# Table: formation energy and lattice parameter a for crystals of space group Fm-3m that contain boron

For 7 crystals of space group Fm-3m that contain boron, the formation energy and lattice parameter a were calculated with PBEsol using VASP 6.6.1, and the results are given in the following table. Do not count the mean atomic mass among the results. You can work it out from the formula.

| crystal | formation energy (eV/atom) | a (Å) | mean atomic mass (u) |
|---|---|---|---|
| Sc6TlSnB2 | -0.517 | 9.23 | 61 |
| Sc6InSnB2 | -0.532 | 9.24 | 52 |
| LaGdB12 | -0.509 | 8.22 | 30 |
| CsB3H3 | -0.304 | 9.43 | 24 |
| GdB12 | -0.258 | 7.47 | 22 |
| ZrB12 | -0.230 | 7.37 | 17 |
| KB3H3 | -0.287 | 8.70 | 11 |

In this set, ZrB12 has the highest formation energy: -0.230 eV/atom. Sc6InSnB2 lies at the other end, with -0.532 eV/atom. A rough rule holds in this set. A higher mean atomic mass tends to come with a lower formation energy. Treat it as a tendency only. Here is a case that breaks the rule. Sc6TlSnB2 has a mean atomic mass of 61 u, Sc6InSnB2 one of 52 u. So the mean atomic mass is higher for Sc6TlSnB2. Its formation energy is -0.517 eV/atom, though, and that is higher than -0.532 eV/atom for Sc6InSnB2.